Calculations with SCAN in VASP 6.6.1 gave the minimum direct gaps shown here. The set covers 9 crystals of space group C2/m. Relaxation of the structures preceded these runs and used PBE. The mean atomic mass is not a calculated result. It follows from the formula.

```
crystal    minimum direct gap (eV)  mean atomic mass (u)
CaV2O6                         3.1                  26.4
Zn2P2O7                        4.7                  27.7
V2CdO6                         2.8                  34.5
Ge3SnO8                        1.4                  38.7
Y6AlGaN8                       1.3                  46.4
Y6ScGaN8                       1.1                  47.5
Li2ScBiS4                      2.1                  49.5
Sr2SnPbO6                      1.2                  59.7
KAg3Se2                        0.3                  86.8
```

Top of the range in minimum direct gap: Zn2P2O7, 4.7 eV. Bottom: KAg3Se2, 0.3 eV. A higher mean atomic mass usually goes with a smaller minimum direct gap in this table. Li2ScBiS4 goes against this. Its mean atomic mass is higher than that of Y6AlGaN8 (49.5 u against 46.4 u). Yet its minimum direct gap is larger (2.1 eV against 1.3 eV). Mean minimum direct gap: 2.6 eV for the 5 crystals that contain oxygen, 1.2 eV for the others.